### Computed minimum direct gaps for crystals of space group I4mm

In a series of VASP calculations with HSE06, the minimum direct gaps were determined for 10 crystals of space group I4mm, and the table summarizes the outcome. The geometries entering the calculations had been obtained earlier by relaxation with PBE. Unlike the other columns, the mean atomic mass was not calculated but derived from the formula of each crystal.

```
crystal,minimum direct gap (eV),mean atomic mass (u)
Pb5Te3SeS,0.912,153.0
Cs5Sr2BiSb2,0.661,129.2
Sn5Te3SeS,0.274,108.7
Ge5Te3SeS,0.683,85.7
ZrTiPb2O6,4.333,64.9
TaNbO5,2.653,50.6
SrTi2PbO6,3.640,48.7
YScInN3,1.774,48.5
TiWO5,1.879,44.5
CaLaAlO4,5.005,38.6
```

At the upper end of the minimum direct gap values stands CaLaAlO4 with 5.005 eV, and at the lower end stands Sn5Te3SeS with 0.274 eV. As a rule, though not without exceptions, the crystals with a larger minimum direct gap are those with a lower mean atomic mass. One pair that departs from this trend is ZrTiPb2O6 and YScInN3. Although the minimum direct gap of ZrTiPb2O6 is larger (4.333 eV compared with 1.774 eV), its mean atomic mass of 64.9 u is higher than the 48.5 u found for YScInN3. Along the series Ge5Te3SeS 0.683 eV, Sn5Te3SeS 0.274 eV, Pb5Te3SeS 0.912 eV, in which a single element is replaced by the next heavier member of its group, the minimum direct gap does not change in one direction throughout.

Whether every one of these crystals can be made is not something these calculations reveal, and some of them exist only on paper.